The following table reports calculated minimum direct gaps for 12 crystals of four elements, obtained with HSE06 in the unnamed plane-wave code. The geometries underlying these results were relaxed with PBEsol in a preceding step. The mean atomic mass is included for reference and is fixed by the formula, independent of the calculations.

```
crystal	structure	minimum direct gap (eV)	mean atomic mass (u)
Al2B4AsP5	Pmm2	0.7	27.2
NbMnAlCo	F-43m	1.2	58.4
Sr2ZnAsP	Cmc2_1	1.3	69.3
SrCaPI	Pmm2	1.9	71.4
LaTaSn2O6	Pmm2	2.2	65.3
Ba2VAlO6	Pmm2	2.3	44.9
HfGaN2F	P-6m2	2.9	59.0
Ca2TaBiO6	Pmm2	3.0	56.6
Sr2TaBiO6	Pmm2	3.1	66.1
In2Pb3O5F2	I4/mmm	3.2	80.8
Ba2TaBiO6	Pmm2	3.3	76.1
SrZrAl2O6	I-42m	4.3	32.9
```

Across the crystals listed, the minimum direct gap gives no reliable indication of the mean atomic mass. With a minimum direct gap of 4.3 eV, SrZrAl2O6 stands at the upper end of the range, while Al2B4AsP5, at 0.7 eV, marks the lower end.